The table below lists the density of states near the Fermi level, distance to the site's neighbours and substitution energy of 12 point defects in crystals that contain aluminium, all calculated with HSE06 in the unnamed code.

| crystal | crystal structure | defect | DOS within 0.4 eV of the Fermi level (states/eV per atom) | mean distance to neighbours (Å) | substitution energy (eV) |
|---|---|---|---|---|---|
| Al3Ni2 | P-3m1 | Hg-doped, cell of 30 atoms | 0.24 | 2.74 | 1.69 |
| AlPt | P2_13 | Ir-doped, cell of 32 atoms | 0.24 | 2.58 | 0.77 |
| MnAl12 | Im-3 | Cd-doped, cell of 26 atoms | 0.25 | 2.84 | 0.81 |
| AlCo2Si2 | P-3m1 | Zn-doped, cell of 45 atoms | 0.26 | 2.38 | 1.28 |
| Sc2AlSi2 | P4/mbm | Cd-doped, cell of 30 atoms | 0.27 | 2.69 | 0.43 |
| La2MgZn3Al4 | P-4m2 | Ga-doped, cell of 30 atoms | 0.27 | 2.61 | -0.09 |
| Ti2AlC | P6_3/mmc | O-doped, cell of 32 atoms | 0.29 | 2.10 | -3.14 |
| Ti2AlN | P6_3/mmc | Se-doped, cell of 32 atoms | 0.34 | 2.31 | 5.04 |
| AlFeCo2 | Heusler | Mn-doped, cell of 32 atoms | 0.35 | 2.55 | 0.87 |
| TiAl3 | Cu3Au type | Nb-doped, cell of 32 atoms | 0.45 | 2.82 | 0.36 |
| AlPt3 | Cu3Au type | Si-doped, cell of 32 atoms | 0.46 | 2.74 | 1.34 |
| AlRu | CsCl type | Li-doped, cell of 32 atoms | 0.64 | 2.57 | 3.20 |

We find no clear connection between the density of states near the Fermi level and the substitution energy of these crystals. The energies below are for neutral defects, with atoms exchanged with the pure elements.